Static permittivity, electronic permittivity and mean nearest-neighbour distance for a set of crystals that contain silicon

Each of the 12 crystals that contain silicon in the table was calculated with r2SCAN+D3(BJ)-ATM using the unnamed plane-wave code, and the columns give their static permittivity, electronic permittivity and mean nearest-neighbour distance.

| crystal | static relative permittivity | electronic relative permittivity | mean nearest-neighbour distance (Å) |
|---|---|---|---|
| SiO2 (P1) | 3.33 | 2.0 | 1.61 |
| Si3GeO8 (P1) | 3.52 | 2.1 | 1.62 |
| SiO2 (P3_221) | 4.50 | 2.4 | 1.61 |
| SiO2 (rutile) | 10.39 | 3.3 | 1.76 |
| Mg2Zn2SiSnO8 (Imm2) | 11.70 | 3.6 | 1.87 |
| SiGeSn2O8 (I-4m2) | 13.97 | 3.8 | 1.75 |
| Sr2HfSiO6 (Fm-3m) | 20.58 | 3.9 | 2.01 |
| Si3N4 (P31c) | 7.68 | 4.0 | 1.72 |
| Zn4SiSnO8 (F-43m) | 13.97 | 4.1 | 1.87 |
| MgZn2Si3N6 (P31m) | 9.27 | 4.9 | 1.77 |
| Si3N4 (Fd-3m) | 11.89 | 4.9 | 1.80 |
| MgSiP2 (I-42d) | 10.04 | 7.7 | 2.32 |

If the crystals are compared in pairs, the one with the higher electronic permittivity mostly has the larger mean nearest-neighbour distance too. MgZn2Si3N6 and Sr2HfSiO6 go against this trend. MgZn2Si3N6 has the higher electronic permittivity of the two (4.9 against 3.9), yet its mean nearest-neighbour distance, 1.77 Å, is smaller than that of Sr2HfSiO6, 2.01 Å.